Formation energy, density and lattice parameter a of crystals of space group Pmn2_1 that contain tellurium

The table below holds the formation energy, density and lattice parameter a for 7 crystals of space group Pmn2_1 that contain tellurium. All values are computed with PET-MAD-S 1.6+D3(BJ) in UPET.

| crystal | formation energy (eV/atom) | density (g/cm³) | a (Å) |
|---|---|---|---|
| Sb2TeSI2 | -0.45 | 5.5 | 4.16 |
| ZnCdTe2 | -0.54 | 5.8 | 4.41 |
| In2TeS | -0.55 | 5.8 | 4.20 |
| Sb4Te3Se3 | -0.19 | 6.0 | 4.11 |
| MoTeSe | -0.45 | 7.0 | 3.35 |
| WMoTe2Se2 | -0.38 | 8.2 | 3.37 |
| TaIrTe4 | -0.43 | 9.3 | 3.83 |

On the whole, a larger lattice parameter a goes with a lower density in this table. TaIrTe4 has a larger lattice parameter a than MoTeSe (3.83 Å against 3.35 Å), yet its density is higher (9.3 g/cm³ against 7.0 g/cm³).

Of all the crystals here, ZnCdTe2 has the largest lattice parameter a (4.41 Å) and MoTeSe the smallest lattice parameter a (3.35 Å). I split the table into the 3 crystals that contain selenium and the others. The mean lattice parameter a is 3.61 Å for the first group and 4.15 Å for the second.